Outward shift of the neighbours and maximum shift of a host atom for a set of point defects in crystals that contain germanium

For this exercise we took 13 point defects in crystals that contain germanium and calculated their outward shift of the neighbours and maximum shift of a host atom with PBEsol, using VASP 6.6.1. The results are in the table.

| crystal | crystal structure | defect | mean outward shift of neighbours (Å) | max. shift of a host atom (Å) |
|---|---|---|---|---|
| SiGe3O8 | P2 | O vacancy (site 3 of 4), cell of 23 atoms | -0.064 | 0.46 |
| ZnGeN2 | P3m1 | Zn vacancy, cell of 35 atoms | 0.043 | 0.10 |
| W3MoSi7Ge | Pm | Si vacancy (site 2 of 7), cell of 23 atoms | -0.031 | 0.16 |
| Ge2SiN4 | Imma | Si vacancy, cell of 27 atoms | 0.409 | 0.67 |
| Ni6SiGe | P4/mmm | Ni vacancy (next to 8 Ni and 4 Si), cell of 31 atoms | -0.036 | 0.06 |
| Si4Ge5Pb | R3m | Pb-on-Si antisite (site 4 of 4), cell of 30 atoms | 0.229 | 0.23 |
| Si5Ge2 | R3m | Si vacancy (site 1 of 10), cell of 41 atoms | -0.375 | 0.45 |
| Y2MgGe2 | P4/mbm | Mg vacancy, cell of 29 atoms | 0.013 | 0.05 |
| TiGeO4 | Cmmm | Ge-on-Ti antisite, cell of 24 atoms | -0.032 | 0.04 |
| Mg2GeSnO6 | R3 | Mg-on-Ge antisite, cell of 40 atoms | 0.132 | 0.15 |
| GeSn3O8 | Immm | Ge-on-Sn antisite (site 2 of 2), cell of 24 atoms | -0.098 | 0.11 |
| Si4Ge3Sn3 | R3m | Sn vacancy (next to 4 Si), cell of 29 atoms | -0.788 | 2.53 |
| Si4GeSnC4 | R3m | C vacancy (site 2 of 4), cell of 29 atoms | -0.044 | 0.45 |

We also compared the maximum shift of a host atom with the outward shift of the neighbours, but in this table the two showed no clear relation. The largest outward shift of the neighbours in the table belonged to the Si vacancy in Ge2SiN4, with 0.409 Å, and the smallest to the Sn vacancy in Si4Ge3Sn3, with -0.788 Å.